**Comparing volume per atom and elastic constant C11 across crystals that contain strontium**

The table lists the volume per atom and elastic constant C11 of 13 crystals that contain strontium. We calculate all values with MACE-MPA-0 in MACE.

```
crystal                 volume per atom (Å³)  C11 (GPa)
SrGe2PbO6 (P4/mmm)                    11.743        323
BaSrNb2O6 (Fm-3m)                     13.936        309
Sr2ZrSnO6 (Fm-3m)                     14.257        292
Sr3TiNb2O9 (P-3m1)                    13.169        276
Sr2TiCrO6 (P4/mmm)                    12.072        269
Ba2SrRu3O9 (P4/mmm)                   13.142        223
SrZrAl2O6 (P-3m1)                     12.412        174
Sr4Au3PtAs4 (P6_3/mmc)                24.951        133
Sr4N2O (I4/mmm)                       21.822        122
SrPbO2 (P-3m1)                        17.862        111
SrMgTe2 (P4/mmm)                      33.051         70
Sr3Ga2Se6 (I4/mmm)                    27.913         47
Sr7Ca (Fm-3m)                         53.411         18
```

The volume per atom and the elastic constant C11 mostly move in opposite directions: a larger volume per atom usually comes with a lower elastic constant C11. The trend breaks for Sr2ZrSnO6 and SrZrAl2O6. Although the volume per atom of Sr2ZrSnO6 is larger (14.257 Å³, compared with 12.412 Å³ for SrZrAl2O6), the elastic constant C11 of Sr2ZrSnO6 is higher (292 GPa, compared with 174 GPa). Likewise, BaSrNb2O6 does not follow the tendency when we compare it with Sr2TiCrO6. Its volume per atom is larger, 13.936 Å³ against 12.072 Å³, but its elastic constant C11 is higher, 309 GPa against 269 GPa. For the volume per atom, we find a mean of 14.491 Å³ among the 9 crystals that contain oxygen and a mean of 34.831 Å³ among the others.